Crystals that contain cadmium compared by band gaps

Below are 14 crystals that contain cadmium. The band gaps shown for them are LDA results from GPAW 26.7.0 with local orbitals. The geometries were fixed in advance. They had been relaxed with PBEsol. The mean atomic mass is not a calculated result. It follows directly from the formula.

```json
[
  {"crystal": "CdSn2Pb3Se6", "structure": "Cmmm", "band gap (eV)": 0.00, "mean atomic mass (u)": 120.4},
  {"crystal": "Cd3N", "structure": "P-6m2", "band gap (eV)": 0.00, "mean atomic mass (u)": 87.8},
  {"crystal": "CdS", "structure": "zinc blende", "band gap (eV)": 0.89, "mean atomic mass (u)": 72.2},
  {"crystal": "BeCd2HgSe4", "structure": "Pmm2", "band gap (eV)": 0.29, "mean atomic mass (u)": 93.8},
  {"crystal": "In2CdSe4", "structure": "P-42m", "band gap (eV)": 0.78, "mean atomic mass (u)": 94.0},
  {"crystal": "CdSn2Pb3Te3Se3", "structure": "Amm2", "band gap (eV)": 0.00, "mean atomic mass (u)": 132.6},
  {"crystal": "CdSiO3", "structure": "Cm", "band gap (eV)": 0.66, "mean atomic mass (u)": 37.7},
  {"crystal": "Cs2Cd2Br3Cl3", "structure": "R-3m", "band gap (eV)": 0.77, "mean atomic mass (u)": 83.7},
  {"crystal": "MgBeCd2Se4", "structure": "Pmm2", "band gap (eV)": 1.25, "mean atomic mass (u)": 71.8},
  {"crystal": "CaCd2P2", "structure": "P-3m1", "band gap (eV)": 0.81, "mean atomic mass (u)": 65.4},
  {"crystal": "ZnCdSe2", "structure": "P3m1", "band gap (eV)": 0.53, "mean atomic mass (u)": 83.9},
  {"crystal": "CdSn2Pb3Te6", "structure": "Cmmm", "band gap (eV)": 0.00, "mean atomic mass (u)": 144.8},
  {"crystal": "ZnCd2SeS2", "structure": "I-4m2", "band gap (eV)": 0.84, "mean atomic mass (u)": 72.2},
  {"crystal": "MgCd2S3", "structure": "P3m1", "band gap (eV)": 1.36, "mean atomic mass (u)": 57.6}
]
```

Take the 3 crystals that contain lead as one group. Their band gap averages 0.00 eV. Everything else averages 0.74 eV. The mean atomic mass and the band gap tend to go opposite ways. A higher mean atomic mass usually comes with a smaller band gap. There can be exceptions. Not every pair follows this. For CdS, the mean atomic mass is 72.2 u, above the 37.7 u of CdSiO3. But the band gap of CdS is 0.89 eV, which is larger than the 0.66 eV of CdSiO3. Here is another exception. In2CdSe4 has the higher mean atomic mass, 94.0 u against 83.9 u for ZnCdSe2. Still, its band gap is larger: 0.78 eV against 0.53 eV.